## Point defects in crystals that contain chlorine, calculated maximum gap near the Fermi level and maximum shift of a host atom

This table contains 10 point defects in crystals that contain chlorine and their maximum gap near the Fermi level and maximum shift of a host atom, each calculated with PBE in the unnamed code.

```
crystal      crystal structure                                                                      defect  max. gap near the Fermi level (eV)  max. shift of a host atom (Å)
Cs2SnCl6                 Fm-3m                                                Sn vacancy, cell of 35 atoms                               0.921                          1.952
Cs2PtCl6                 Fm-3m                                                Pt vacancy, cell of 35 atoms                               0.637                          1.940
Cs2Rb2BrCl3               Pmm2  Li interstitial, +0.8% biaxial strain in the (100) plane, cell of 33 atoms                               4.415                          1.091
CaClF                   P4/nmm                                           Cl interstitial, cell of 49 atoms                               4.922                          0.600
CsCaCl3                   Cmmm  Li interstitial, −1.5% biaxial strain in the (110) plane, cell of 31 atoms                               5.276                          0.598
InCl                      Cmcm                                                Cl vacancy, cell of 23 atoms                               1.176                          0.506
Cu3TeS3Cl                   Cm     Te vacancy, +0.5% biaxial strain in the (11-20) plane, cell of 31 atoms                               0.441                          0.429
LiAgCl2                 Pmn2_1       Ag vacancy, +0.5% biaxial strain in the (001) plane, cell of 31 atoms                               2.715                          0.228
Na4Li2MnCl8             I4/mmm                                         Li-on-Na antisite, cell of 30 atoms                               2.471                          0.120
RbTl5BrCl5                Pmmm                                  Cl vacancy (site 1 of 3), cell of 23 atoms                               2.211                          0.095
```

The largest maximum gap near the Fermi level in the table belongs to the Li interstitial in CsCaCl3, at 5.276 eV. The smallest maximum gap near the Fermi level belongs to the Te vacancy in Cu3TeS3Cl, at 0.441 eV. The maximum gap near the Fermi level and the maximum shift of a host atom show no clear relation in this table.